## Volume per atom and product of resistivity and mean free path for a set of crystals that contain aluminium

Here you will find 13 crystals that contain aluminium, each with its volume per atom and product of resistivity and mean free path. None of these values are measured. They come from PBE calculations run in VASP.

```
crystal,structure,volume per atom (Å³),resistivity × mean free path (×10⁻¹⁶ Ω m²)
AlFe3C,Pm-3m,10.57,15.0
Al3Ni,R-3m,14.56,11.6
AlCoNiIr,F-43m,12.53,11.4
Al2CoNi2,I4/mmm,11.64,11.3
Al2NiCu,P-6m2,13.18,10.4
Al3RhRu2,P-3m1,13.50,10.3
Al2CoRu,Heusler,12.64,10.3
TiAl2Rh,R-3m,15.58,9.0
LiAl2Ir,Heusler,13.77,8.5
TiAl,WC type,16.68,7.9
Al2CoCuRu2,P4/mmm,12.79,7.9
TaAl,CsCl type,16.76,7.0
Al3Cu,Cu3Au type,15.16,6.1
```

The largest product of resistivity and mean free path here is that of AlFe3C, 15.0 ×10⁻¹⁶ Ω m², and the smallest is that of Al3Cu, 6.1 ×10⁻¹⁶ Ω m². As a rule, the volume per atom is smaller where the product of resistivity and mean free path is larger. This is a tendency, not a strict law. Compare Al3Ni with Al2CoRu. Although Al3Ni has the larger product of resistivity and mean free path (11.6 ×10⁻¹⁶ Ω m², against 10.3 ×10⁻¹⁶ Ω m²), its volume per atom of 14.56 Å³ is larger than the 12.64 Å³ of Al2CoRu.